For this report I calculated the formation energy and band gap of 10 crystals of space group R-3 with LDA, using ABINIT, and the results are collected in the table. I added the mean atomic mass for comparison. It is taken from the formula and is not an output of the calculations.

```
crystal    formation energy (eV/atom)  band gap (eV)  mean atomic mass (u)
MgSiO3                         −3.159            6.5                    20
Al2O3                          −3.392            6.1                    20
LiAlC2O6                       −2.277            4.6                    15
MgGeO3                         −2.507            4.3                    29
AlAgC2O6                       −1.864            3.1                    25
Li2ZrMoO6                      −2.772            2.1                    30
CdGeO3                         −1.766            1.9                    47
AlAuC2O6                       −1.684            1.5                    34
MgSiS3                         −1.014            1.4                    30
AlCuC2O6                       −1.856            1.2                    21
```

Crystals with a higher formation energy mostly have a smaller band gap, though this is a tendency and not a strict rule. I noticed at least one case that does not fit. With −2.277 eV/atom, the formation energy of LiAlC2O6 is higher than the −2.772 eV/atom of Li2ZrMoO6, but the band gap of LiAlC2O6 is larger, at 4.6 eV against 2.1 eV. I also looked at the series AlCuC2O6 1.2 eV, AlAgC2O6 3.1 eV, AlAuC2O6 1.5 eV. Here a single element is replaced by the next one down its group, but the band gap goes up at some steps and down at others. At the top of the range for band gap is MgSiO3 with 6.5 eV, and at the bottom is AlCuC2O6 with 1.2 eV.